Calculated densities of states near the Fermi level for crystals that contain niobium

Below you'll find densities of states near the Fermi level for 13 crystals that contain niobium. These are calculated values (PBE, run in FLEUR). Structural relaxation was done separately, with PBEsol, before any of these values were calculated. The values for mean atomic mass follow from the formula alone and weren't calculated.

| crystal | structure | mean atomic mass (u) | DOS within 0.2 eV of the Fermi level (states/eV per atom) |
|---|---|---|---|
| ZrNb3N4 | R-3m | 53.2 | 0.45 |
| Nb6InPb | Pm-3 | 109.9 | 1.47 |
| MgNbO3 | cubic perovskite | 33.0 | 0.28 |
| Li4NbO4 | I4/m | 20.5 | 0.03 |
| Hf3Nb3SnSb | R3 | 131.8 | 1.25 |
| NbB2 | P6/mmm | 38.2 | 0.33 |
| TaNb2N3 | P-6m2 | 68.1 | 0.09 |
| Nb3Al2Mo3 | R32 | 77.6 | 0.94 |
| Ti4NbN5 | R-3m | 35.4 | 0.43 |
| NbPbC2 | P-3m1 | 81.0 | 0.36 |
| Sr2ZrNbO6 | P4/mmm | 45.5 | 0.22 |
| Zr2NbO6 | Immm | 41.3 | 0.63 |
| Nb3AlRu2 | P4/mmm | 84.6 | 0.78 |

The highest density of states near the Fermi level here belongs to Nb6InPb, at 1.47 states/eV per atom. The lowest density of states near the Fermi level belongs to Li4NbO4, at 0.03 states/eV per atom. Broadly, the crystals with a higher density of states near the Fermi level are the ones with a higher mean atomic mass, though there are exceptions.

Ti4NbN5 and TaNb2N3 go against it. The density of states near the Fermi level of Ti4NbN5 is higher than that of TaNb2N3 (0.43 states/eV per atom and 0.09 states/eV per atom), but the mean atomic mass of Ti4NbN5 is lower: 35.4 u compared with 68.1 u. A further case is Zr2NbO6 versus NbPbC2: with 0.63 states/eV per atom against 0.36 states/eV per atom, Zr2NbO6 has a higher density of states near the Fermi level, but with 41.3 u against 81.0 u, its mean atomic mass is lower.